For 8 crystals that contain strontium the table gives mean nearest-neighbour distance, density and formation energy. The numbers were calculated with PBEsol, run in VASP. No calculation is needed for the mean atomic mass, since the formula fixes it.

```
crystal                   mean nearest-neighbour distance (Å)  density (g/cm³)  mean atomic mass (u)  formation energy (eV/atom)
BaSrHf2Pd4Bi4 (R3m)                                     2.766             9.92                153.63                       -0.64
Cs5Sr2Bi3 (I4/mmm)                                      3.737             4.96                146.67                       -0.55
SrAlPt (P-6m2)                                          2.766             7.09                103.23                       -0.75
SrHfNi4Si4 (C2/m)                                       2.384             7.05                 61.32                       -0.68
Sr3Cd2O5 (Immm)                                         2.268             5.92                 56.77                       -2.00
BaSrZr2O6 (Cmmm)                                        2.218             5.84                 50.34                       -3.38
SrVO3 (cubic perovskite)                                2.066             5.57                 37.31                       -2.90
Sr3Si6N2O12 (P-3)                                       1.764             3.69                 28.32                       -2.76
```

The mean nearest-neighbour distance spans from Sr3Si6N2O12, at 1.764 Å, to Cs5Sr2Bi3, at 3.737 Å. Crystals with a larger mean nearest-neighbour distance tend to have a higher mean atomic mass as well, though not in every case. Cs5Sr2Bi3 breaks this: its mean nearest-neighbour distance is larger than that of BaSrHf2Pd4Bi4, 3.737 Å against 2.766 Å, yet its mean atomic mass is lower, 146.67 u against 153.63 u. Calculations like these do not tell us whether all of these crystals can actually be made. Some of them exist only on paper.